Table of density of states near the Fermi level and surface energy for films that contain nickel

Below are the density of states near the Fermi level and surface energy for 14 films that contain nickel. I computed every value with PBE in SIESTA 5.4.2.

\begin{tabular}{lrrrr}
\hline
crystal & crystal structure & film & DOS within 0.2 eV of the Fermi level (states/eV per atom) & surface energy (J/m²) \\
\hline
FeNi(100) & P4/nmm & 3.7 Å & 1.2 & 2.77 \\
Ni2Ge(100) & Pnma & 7.7 Å & 0.8 & 1.50 \\
MnAl2Ni(110) & P4/mmm & 4.0 Å & 0.8 & 1.86 \\
Fe5Ni(010) & Cmmm & 18.1 Å & 0.9 & 2.75 \\
LiNiO2(001) & I4\_1/amd & 8.3 Å & 0.5 & 1.31 \\
NiIrRu2Ge2(001) & P-4m2 & 6.2 Å & 1.4 & 1.42 \\
NiCu(11-20) & R-3m & 7.5 Å & 1.0 & 2.31 \\
NiCu5(001) & P2/m & 18.7 Å & 0.5 & 1.73 \\
Fe2Ni(110) & I4/mmm & 5.3 Å & 1.1 & 2.62 \\
NiSnAs2(11-20) & R3m & 8.0 Å & 0.6 & 0.32 \\
NiSi2(111) & fluorite & 12.6 Å & 0.3 & 1.08 \\
Ni2Cu5(11-20) & R-3m & 3.8 Å & 0.7 & 2.13 \\
Ta2Ni(101) & I4/mcm & 3.8 Å & 1.2 & 2.93 \\
Ni3S2(10-11) & R32 & 12.2 Å & 0.5 & 0.79 \\
\hline
\end{tabular}

The density of states near the Fermi level of NiIrRu2Ge2(001), 1.4 states/eV per atom, is the highest density of states near the Fermi level here, while that of NiSi2(111), 0.3 states/eV per atom, is the lowest density of states near the Fermi level. Where the density of states near the Fermi level is higher, the surface energy is usually higher too. The rule is not strict. NiIrRu2Ge2(001) and Fe5Ni(010) do not fit the trend: density of states near the Fermi level 1.4 states/eV per atom against 0.9 states/eV per atom, yet surface energy 1.42 J/m² against 2.75 J/m², so the surface energy of NiIrRu2Ge2(001) is lower. Mean density of states near the Fermi level: 1.1 states/eV per atom over the 3 crystals that contain iron, 0.8 states/eV per atom over all others.